For this exercise, 8 crystals that contain gallium were calculated with PBE in FLEUR, and the table gives their band gaps. No calculation is needed for the mean atomic mass, which is determined by the formula alone.

\begin{tabular}{lrrr}
\hline
crystal & structure & mean atomic mass (u) & band gap (eV) \\
\hline
Al2GaP3 & P3m1 & 36 & 1.609 \\
GaAlP2 & R3m & 40 & 1.621 \\
Sc4GaIn2N7 & Imm2 & 41 & 1.128 \\
ScGa2InN4 & P3m1 & 44 & 1.092 \\
Ga3Ni2 & P-3m1 & 65 & 0.000 \\
HfGa & WC type & 124 & 0.000 \\
Ga2In2Bi3As & R3m & 134 & 0.000 \\
GaInBi2 & R-3m & 151 & 0.000 \\
\hline
\end{tabular}

Here the band gap and the mean atomic mass tend to move in opposite directions. Check GaAlP2 and Al2GaP3 for yourself. GaAlP2 has the larger band gap (1.621 eV, against 1.609 eV for Al2GaP3), yet its mean atomic mass (40 u) is higher than that of Al2GaP3 (36 u).